### Screening of point defects in crystals that contain oxygen: distance to the site's neighbours and maximum gap near the Fermi level

Calculations with PBE in VASP provided the distance to the site's neighbours and maximum gap near the Fermi level of 6 point defects in crystals that contain oxygen, which are presented in the following table.

```
crystal    crystal structure                                             defect  mean distance to neighbours (Å)  max. gap near the Fermi level (eV)
AlGaO3                  C2/m                                            5.56% N                            2.010                               2.255
Zn2SiO4                I-42d                         Ag-doped, cell of 28 atoms                            2.179                               1.835
TiSi2SnO8               Immm                         Sb-doped, cell of 36 atoms                            2.038                               1.672
BaSrTi2O6               Amm2                                            8.33% P                            2.431                               0.652
HfGeSn2O8               Imm2                                           16.7% Bi                            2.216                               0.473
MgZnO2                  P3m1  16.7% N, +0.8% biaxial strain in the (0001) plane                            2.028                               1.224
```

With a distance to the site's neighbours of 2.431 Å, BaSrTi2O6 with 8.33% P stands at the top of the set. AlGaO3 with 5.56% N stands at the bottom, with 2.010 Å. The data suggest an inverse tendency: where the distance to the site's neighbours is larger, the maximum gap near the Fermi level is usually smaller. One departure from the trend concerns Ag-doped Zn2SiO4 and MgZnO2 with 16.7% N. With 2.179 Å against 2.028 Å, Ag-doped Zn2SiO4 has the larger distance to the site's neighbours, but its maximum gap near the Fermi level (1.835 eV) is larger than that of MgZnO2 with 16.7% N (1.224 eV).